Calculated minimum direct gaps of crystals with the spinel structure

We calculated the minimum direct gaps of 13 crystals with the spinel structure with LDA in GPAW, and the table summarizes the results. No calculation was needed for the mean atomic mass, since it follows from the formula.

| crystal | minimum direct gap (eV) | mean atomic mass (u) |
|---|---|---|
| Mg2SiO4 | 5.3 | 20.1 |
| Mg2TiO4 | 4.6 | 22.9 |
| ZnAl2O4 | 4.2 | 26.2 |
| Mg2GeO4 | 3.4 | 26.5 |
| ZnGa2O4 | 2.8 | 38.4 |
| Mg2SnO4 | 2.2 | 33.0 |
| Ga2CdS4 | 1.7 | 54.3 |
| ZnIn2O4 | 1.4 | 51.3 |
| MgSc2S4 | 1.3 | 34.6 |
| Lu2CdS4 | 0.8 | 84.4 |
| Sc2CdS4 | 0.7 | 47.2 |
| Al2CoO4 | 0.5 | 25.3 |
| Y2CdSe4 | 0.4 | 86.6 |

- Crystals with a larger minimum direct gap mostly have a lower mean atomic mass, though this is a tendency and not a strict rule.
- Compare ZnGa2O4 with Al2CoO4. Although ZnGa2O4 has the larger minimum direct gap (2.8 eV versus 0.5 eV), its mean atomic mass of 38.4 u is higher than the 25.3 u of Al2CoO4.
- Down the group, the minimum direct gap falls steadily: ZnAl2O4 4.2 eV, ZnGa2O4 2.8 eV, ZnIn2O4 1.4 eV.
- The minimum direct gap is largest for Mg2SiO4 (5.3 eV) and smallest for Y2CdSe4 (0.4 eV).
- If we separate out the 8 crystals that contain oxygen, their mean minimum direct gap comes to 3.0 eV, against 1.0 eV for the rest.